Computed Debye temperature, Poisson's ratio and band gap of crystals that contain gallium

We calculated Debye temperature, Poisson's ratio and band gap for 8 crystals that contain gallium. The method was PBEsol, and the program was the unnamed code.

```
crystal,elastic Debye temperature (K),Poisson's ratio,band gap (eV)
Cs2LiGaHF5 (Cm),199.40,0.311,5.66
BaAlGa (P-6m2),257.42,0.234,0.00
Ga2In3P5 (Imm2),338.40,0.274,0.85
Gd3GaO6 (R3),367.93,0.331,3.14
Ga2Ru (P4/mmm),391.82,0.287,0.00
GdGaO3 (R3c),441.19,0.287,3.18
La2AlGaO6 (C2/m),518.39,0.303,3.88
Cr2Ga (I4/mmm),527.58,0.285,0.00
```

Gd3GaO6 has the highest Poisson's ratio in the table, at 0.331. BaAlGa has the lowest, at 0.234. Where the Poisson's ratio is higher, the band gap is usually larger too. Gd3GaO6 and La2AlGaO6 go against the tendency. The Poisson's ratio is higher for Gd3GaO6, at 0.331 against 0.303. Its band gap is still smaller, at 3.14 eV against 3.88 eV. The Poisson's ratio hardly separates GdGaO3 (0.287) from Cr2Ga (0.285). The band gap does, at 3.18 eV and 0.00 eV. Averaged over the 3 crystals that contain oxygen, the Poisson's ratio is 0.307. The remaining crystals give 0.278. PBEsol usually gives band gaps below the measured values.